# Table of mean nearest-neighbour distance, Debye temperature and Young's modulus for crystals that contain palladium

Below are the mean nearest-neighbour distance, Debye temperature and Young's modulus of 8 crystals that contain palladium. All values were calculated with PET-OMat-S using UPET.

```json
[
  {"crystal": "In4CuPd (I422)", "mean nearest-neighbour distance (Å)": 2.826, "elastic Debye temperature (K)": 153.2, "Young's modulus (GPa)": 37},
  {"crystal": "Pd5Pb3 (Pbam)", "mean nearest-neighbour distance (Å)": 2.786, "elastic Debye temperature (K)": 131.5, "Young's modulus (GPa)": 38},
  {"crystal": "PdPt3Bi8 (R-3)", "mean nearest-neighbour distance (Å)": 2.813, "elastic Debye temperature (K)": 131.6, "Young's modulus (GPa)": 46},
  {"crystal": "InAgAuPd (P3m1)", "mean nearest-neighbour distance (Å)": 2.805, "elastic Debye temperature (K)": 158.0, "Young's modulus (GPa)": 51},
  {"crystal": "ZrPdSi2 (Pmn2_1)", "mean nearest-neighbour distance (Å)": 2.589, "elastic Debye temperature (K)": 375.4, "Young's modulus (GPa)": 141},
  {"crystal": "MnFePd9Pt (P3m1)", "mean nearest-neighbour distance (Å)": 2.730, "elastic Debye temperature (K)": 294.5, "Young's modulus (GPa)": 147},
  {"crystal": "PdRu3Ge4 (Pm)", "mean nearest-neighbour distance (Å)": 2.494, "elastic Debye temperature (K)": 376.3, "Young's modulus (GPa)": 195},
  {"crystal": "MnCoNi2Pd2Pt2 (Pmmm)", "mean nearest-neighbour distance (Å)": 2.642, "elastic Debye temperature (K)": 347.7, "Young's modulus (GPa)": 205}
]
```

The Debye temperature ranges from 131.5 K for Pd5Pb3 up to 376.3 K for PdRu3Ge4. As a rough rule here, the higher the Debye temperature, the smaller the mean nearest-neighbour distance. A case that breaks the pattern is In4CuPd next to Pd5Pb3. Its Debye temperature is higher, 153.2 K compared with 131.5 K, and still its mean nearest-neighbour distance is larger, 2.826 Å compared with 2.786 Å.